Calculated here with PBEsol+DMFT in w2dynamics: maximum instantaneous d-shell moment and maximum lasting d-shell moment of 17 crystals of space group R-3m, one row per crystal. The geometries used here come from an earlier relaxation with r2SCAN. The DMFT results are for the paramagnetic state at 600 K. Mean atomic mass comes from the chemical formula, not from the calculations.

```json
[
  {"crystal": "TaPd", "mean atomic mass (u)": 144, "max. instantaneous moment of a d shell (μB)": 0.78, "max. lasting moment of a d shell (μB)": 0.02},
  {"crystal": "Ta2Al3Co", "mean atomic mass (u)": 84, "max. instantaneous moment of a d shell (μB)": 1.40, "max. lasting moment of a d shell (μB)": 0.24},
  {"crystal": "FeCoRuGe", "mean atomic mass (u)": 72, "max. instantaneous moment of a d shell (μB)": 2.88, "max. lasting moment of a d shell (μB)": 2.70},
  {"crystal": "Nb2GaC", "mean atomic mass (u)": 67, "max. instantaneous moment of a d shell (μB)": 1.69, "max. lasting moment of a d shell (μB)": 0.08},
  {"crystal": "TaVC2", "mean atomic mass (u)": 64, "max. instantaneous moment of a d shell (μB)": 1.76, "max. lasting moment of a d shell (μB)": 0.17},
  {"crystal": "Ni2PtSi4", "mean atomic mass (u)": 61, "max. instantaneous moment of a d shell (μB)": 0.97, "max. lasting moment of a d shell (μB)": 0.00},
  {"crystal": "TaNiSi4", "mean atomic mass (u)": 59, "max. instantaneous moment of a d shell (μB)": 0.96, "max. lasting moment of a d shell (μB)": 0.01},
  {"crystal": "NiPdO2", "mean atomic mass (u)": 49, "max. instantaneous moment of a d shell (μB)": 1.53, "max. lasting moment of a d shell (μB)": 1.07},
  {"crystal": "HfNb3O8", "mean atomic mass (u)": 49, "max. instantaneous moment of a d shell (μB)": 1.51, "max. lasting moment of a d shell (μB)": 0.80},
  {"crystal": "SrNiCl6", "mean atomic mass (u)": 45, "max. instantaneous moment of a d shell (μB)": 1.15, "max. lasting moment of a d shell (μB)": 0.01},
  {"crystal": "Ti2GaC", "mean atomic mass (u)": 44, "max. instantaneous moment of a d shell (μB)": 1.55, "max. lasting moment of a d shell (μB)": 0.00},
  {"crystal": "AlNi", "mean atomic mass (u)": 43, "max. instantaneous moment of a d shell (μB)": 0.96, "max. lasting moment of a d shell (μB)": 0.04},
  {"crystal": "NbVC2", "mean atomic mass (u)": 42, "max. instantaneous moment of a d shell (μB)": 1.75, "max. lasting moment of a d shell (μB)": 0.16},
  {"crystal": "Mn4C3O", "mean atomic mass (u)": 34, "max. instantaneous moment of a d shell (μB)": 3.23, "max. lasting moment of a d shell (μB)": 2.90},
  {"crystal": "V4C3O", "mean atomic mass (u)": 32, "max. instantaneous moment of a d shell (μB)": 1.80, "max. lasting moment of a d shell (μB)": 0.26},
  {"crystal": "CaNi4O8", "mean atomic mass (u)": 31, "max. instantaneous moment of a d shell (μB)": 1.84, "max. lasting moment of a d shell (μB)": 1.77},
  {"crystal": "TiZnH6", "mean atomic mass (u)": 15, "max. instantaneous moment of a d shell (μB)": 1.61, "max. lasting moment of a d shell (μB)": 0.23}
]
```

Range of maximum instantaneous d-shell moment: from 0.78 μB for TaPd up to 3.23 μB for Mn4C3O. Crystals with a larger maximum lasting d-shell moment tend to have a larger maximum instantaneous d-shell moment as well, though not in every case.

An exception is NiPdO2 against TaVC2. Its maximum lasting d-shell moment is larger (1.07 μB against 0.17 μB), yet its maximum instantaneous d-shell moment is smaller (1.53 μB against 1.76 μB). Averaged over the 6 crystals that contain nickel, the maximum instantaneous d-shell moment is 1.23 μB. The remaining crystals average 1.81 μB.